### Crystals of space group C2/m: minimum direct gaps

For 8 crystals of space group C2/m, the minimum direct gaps were calculated with PBE+D4 using CP2K 2026.2, and the results are given below. The calculations used crystal structures that had been relaxed beforehand with PBEsol. The mean atomic mass was not calculated with the method above. It follows from the chemical formula.

```
crystal,mean atomic mass (u),minimum direct gap (eV)
CsAg3S2,86.77,0.47
Ga2O3,37.49,2.26
Ba2CaB2O6,39.30,4.21
LiAu7O4,120.81,0.41
Rb2TeO3,57.76,3.65
LiCu7O4,42.98,0.89
LiAg7O4,68.84,0.47
Na7LiO4,19.32,1.35
```

- The minimum direct gap and the mean atomic mass tend to move in opposite directions: a larger minimum direct gap usually goes with a lower mean atomic mass.
- The tendency does not hold for Ba2CaB2O6 and Na7LiO4. Although the minimum direct gap of Ba2CaB2O6 is larger (4.21 eV against 1.35 eV), its mean atomic mass is higher (39.30 u against 19.32 u).
- The minimum direct gap ranges from 0.41 eV for LiAu7O4 to 4.21 eV for Ba2CaB2O6.
- Grouping the crystals shows that the 4 which contain lithium reach a mean minimum direct gap of 0.78 eV, against 2.65 eV for the others.
- Each step down the group in the series LiCu7O4 0.89 eV, LiAg7O4 0.47 eV, LiAu7O4 0.41 eV leads to a lower minimum direct gap.